# Computed values: longitudinal speed of sound, elastic constant C12, elastic constant C44 and mean nearest-neighbour distance of crystals of the CsCl type

The table covers 9 crystals of the CsCl type. Its columns give the longitudinal speed of sound, elastic constant C12, elastic constant C44 and mean nearest-neighbour distance. Every value comes from a calculation with SevenNet-l3i5 in SevenNet 0.13.0.

| crystal | longitudinal speed of sound (km/s) | C12 (GPa) | C44 (GPa) | mean nearest-neighbour distance (Å) |
|---|---|---|---|---|
| MnNi | 5.77 | 148.0 | 107.2 | 2.53 |
| AlNi | 6.14 | 148.7 | 75.1 | 2.50 |
| TiRu | 6.26 | 184.4 | 58.1 | 2.67 |
| CoSn | 4.48 | 145.7 | 38.6 | 2.73 |
| ScRu | 5.20 | 99.6 | 31.4 | 2.78 |
| ScCd | 3.79 | 55.1 | 28.6 | 3.07 |
| LuAu | 2.98 | 86.0 | 27.3 | 3.06 |
| GaRu | 4.92 | 167.1 | 26.7 | 2.63 |
| YCu | 4.10 | 52.8 | 23.4 | 3.01 |

The longitudinal speed of sound ranges from 2.98 km/s for LuAu to 6.26 km/s for TiRu. The mean nearest-neighbour distance tends to fall as the longitudinal speed of sound rises. It is mostly smaller where the longitudinal speed of sound is higher. TiRu and MnNi break the tendency. With 6.26 km/s, the longitudinal speed of sound of TiRu is higher than the 5.77 km/s of MnNi. Its mean nearest-neighbour distance, 2.67 Å, is larger than the 2.53 Å of MnNi.